Computed volume per atom and density of crystals of space group Fd-3m that contain oxygen

Let's start with the table. It holds the volume per atom and density of 11 crystals of space group Fd-3m that contain oxygen, all computed with SevenNet-0 in SevenNet.

| crystal | volume per atom (Å³) | density (g/cm³) |
|---|---|---|
| SiO2 | 17.3 | 1.92 |
| CaMgO2 | 11.9 | 3.36 |
| CuO2 | 11.7 | 4.53 |
| Ca2Ta2O7 | 13.3 | 6.29 |
| CsW2O6 | 16.1 | 6.82 |
| Y2Hf2O7 | 13.2 | 7.37 |
| Y2Pb2O7 | 14.4 | 7.41 |
| Pb2P2O7 | 11.6 | 7.63 |
| Pb2As2O7 | 13.0 | 7.82 |
| Pb2Sb2O7 | 14.5 | 8.00 |
| Os2Bi2O7 | 13.0 | 10.58 |

Of all the crystals here, SiO2 has the largest volume per atom, at 17.3 Å³, and Pb2P2O7 has the smallest, at 11.6 Å³. In this table there is no clear connection between the volume per atom and the density. Density is the mean atomic mass divided by the volume per atom. With the mass in u and the volume in Å³, multiplying by 1.6605 gives g/cm³. In the series Pb2P2O7 11.6 Å³, Pb2As2O7 13.0 Å³, Pb2Sb2O7 14.5 Å³ we swap one element for the next one down its group, and each swap raises the volume per atom.